**The maximum atomic spin moment and gap between filled and empty levels of point defects in crystals that contain oxygen from calculation**

I ran PBEsol0 calculations in the unnamed code for 10 point defects in crystals that contain oxygen, and the table gives their maximum atomic spin moment and gap between filled and empty levels. I took the structures from an earlier relaxation with PBEsol.

| crystal | crystal structure | defect | max. spin moment of an atom (μB) | gap between filled and empty levels (eV) |
|---|---|---|---|---|
| Al2GaInO6 | Cm | Pb-doped, cell of 40 atoms | 0.283 | 1.55 |
| Zr2HfGeO8 | Pm | Nb-doped, cell of 24 atoms | 0.379 | 2.09 |
| ZrHfSiGeO8 | I-4 | Ta-doped, cell of 48 atoms | 0.446 | 2.72 |
| Ba4Ti2PtO10 | Cmce | H interstitial, cell of 35 atoms | 0.467 | 3.10 |
| Zr3GeO8 | I-42m | Nb-doped, cell of 24 atoms | 0.537 | 3.10 |
| Na2Cu2TeO6 | C2/m | H interstitial, cell of 34 atoms | 0.727 | 2.03 |
| Hf2TiVO8 | Pm | O vacancy (site 6 of 8), cell of 23 atoms | 0.737 | 2.04 |
| GaCuW2O8 | P2 | W vacancy (6-fold site), cell of 23 atoms | 0.853 | 1.89 |
| NiSb2O4 | P4_2/mbc | O vacancy (next to 2 Ni and 1 Sb), cell of 27 atoms | 1.697 | 1.64 |
| ScFeO3 | R32 | O vacancy (next to 2 Fe and 2 Sc), cell of 39 atoms | 3.953 | 2.14 |

The maximum atomic spin moment is largest for the O vacancy in ScFeO3 (3.953 μB) and smallest for Pb-doped Al2GaInO6 (0.283 μB). I see no clear connection between the gap between filled and empty levels and the maximum atomic spin moment of these crystals.